Computed density of states near the Fermi level, outward shift of the neighbours and maximum shift of a host atom of point defects in crystals that contain molybdenum

For each of 16 point defects in crystals that contain molybdenum, the density of states near the Fermi level, outward shift of the neighbours and maximum shift of a host atom were calculated with PBEsol in the unnamed plane-wave code and entered in the table below.

| crystal | crystal structure | defect | DOS within 0.4 eV of the Fermi level (states/eV per atom) | mean outward shift of neighbours (Å) | max. shift of a host atom (Å) |
|---|---|---|---|---|---|
| Mo4Te6SeS | – | Te-on-Mo antisite (next to 2 Mo, 1 Se and 5 Te), sheet, cell of 24 atoms | 0.4 | 0.226 | 0.75 |
| TiMoSi2C4 | P3m1 | Si vacancy (site 2 of 2), cell of 31 atoms | 0.3 | 0.243 | 0.29 |
| Ti2WMoSi4 | Pmm2 | Si vacancy (next to 2 Mo, 6 Si, 2 Ti and 2 W), cell of 31 atoms | 0.5 | −0.068 | 0.25 |
| NbMo3As4 | Pm | As-on-Mo antisite (site 2 of 3), −1% biaxial strain in the (001) plane, cell of 32 atoms | 0.5 | 0.073 | 0.19 |
| Ta2Mo2AsP3 | Cm | Ta vacancy (site 1 of 2), cell of 23 atoms | 0.4 | −0.119 | 0.16 |
| W2MoSi5Ge | Cm | Si vacancy (next to 1 Ge, 1 Mo, 4 Si and 4 W), cell of 26 atoms | 0.4 | −0.009 | 0.13 |
| MoB2 | P6_3/mmc | B vacancy (site 3 of 3), cell of 47 atoms | 0.3 | −0.076 | 0.08 |
| HfTiMo2Si4 | C2/m | Ti-on-Mo antisite, cell of 32 atoms | 0.4 | 0.016 | 0.07 |
| WMoN2 | Pmc2_1 | N vacancy (next to 4 Mo and 2 W), cell of 31 atoms | 0.4 | 0.004 | 0.06 |
| ZrMo2 | I4_1/amd | Zr-on-Mo antisite, −0.8% biaxial strain in the (001) plane, cell of 24 atoms | 0.7 | 0.046 | 0.06 |
| V5Mo | P-3m1 | V-on-Mo antisite, cell of 36 atoms | 1.4 | −0.014 | 0.04 |
| W6Mo | C2/m | W vacancy (next to 1 Mo and 7 W), cell of 27 atoms | 0.5 | −0.025 | 0.04 |
| WMo | Cmme | W vacancy, −1.6% biaxial strain in the (001) plane, cell of 35 atoms | 0.6 | −0.021 | 0.03 |
| WMo2C3 | P-6m2 | C vacancy (next to 6 Mo), cell of 23 atoms | 0.4 | 0.014 | 0.02 |
| Ti2MoSi2 | P4/mbm | Ti-on-Mo antisite, cell of 40 atoms | 0.5 | 0.004 | 0.02 |
| Al3Ru4Mo | I4/mmm | Ru-on-Mo antisite, cell of 32 atoms | 0.6 | 0.003 | 0.01 |

The Si vacancy in TiMoSi2C4 shows the largest outward shift of the neighbours in the table (0.243 Å), the Ta vacancy in Ta2Mo2AsP3 the smallest (−0.119 Å). The maximum shift of a host atom and the outward shift of the neighbours show no evident connection here.